Calculated densities of states near the Fermi level for crystals that contain silicon

Below you find the densities of states near the Fermi level of 6 crystals that contain silicon. None of these values were measured. They were calculated with HSE12s in VASP 6.6.1. Keep in mind how the structures were prepared. They were relaxed earlier with r2SCAN. The average atomic mass is given for reference. It follows from the formula of each crystal.

| crystal | structure | DOS within 0.2 eV of the Fermi level (states/eV per atom) | mean atomic mass (u) |
|---|---|---|---|
| CoNiPtSi6 | P3m1 | 0.126 | 53.47 |
| CoNiIrSi6 | P3m1 | 0.176 | 53.15 |
| PtSi4 | Ccce | 0.061 | 61.48 |
| CoNiPdSi6 | P3m1 | 0.133 | 43.62 |
| CoNiRuSi6 | P3m1 | 0.260 | 43.02 |
| TiSi2 | Fddd | 0.278 | 34.68 |

Now compare the density of states near the Fermi level with the mean atomic mass. Crystals with a higher density of states near the Fermi level mostly have a lower mean atomic mass. This is a tendency, not a strict rule. Not every crystal follows this trend. Compare CoNiIrSi6 with CoNiPdSi6. CoNiIrSi6 has the higher density of states near the Fermi level of the two, 0.176 states/eV per atom against 0.133 states/eV per atom. Yet its mean atomic mass is higher, 53.15 u against 43.62 u.